# How crystals that contain fluorine compare in effective electron mass and minimum direct gap

For 9 crystals that contain fluorine, we calculated the effective electron mass and minimum direct gap. The calculations used mBJ and were carried out in VASP. These calculations start from structures relaxed with r2SCAN.

| crystal | electron mass (mₑ) | minimum direct gap (eV) |
|---|---|---|
| CsLiZnF4 (P4/mmm) | 0.66 | 7.792 |
| K2NaAlF6 (Fm-3m) | 0.62 | 11.161 |
| AlCuF4 (P-43m) | 0.68 | 1.834 |
| CsHgF3 (cubic perovskite) | 0.47 | 5.192 |
| K2SnPbF6 (P4/mmm) | 0.60 | 3.179 |
| Rb2KInF6 (Fm-3m) | 0.81 | 8.905 |
| NaZnCO3F (P-6m2) | 0.57 | 6.021 |
| Rb2NaAlF6 (Fm-3m) | 0.57 | 10.836 |
| La2Lu2N3F3 (Pm) | 1.44 | 2.977 |

For this set of crystals, the minimum direct gap does not track the effective electron mass. On average, the minimum direct gap is 9.339 eV for the 3 crystals that contain sodium. For the rest, it is 4.980 eV. The minimum direct gap spans a range from 1.834 eV for AlCuF4 to 11.161 eV for K2NaAlF6.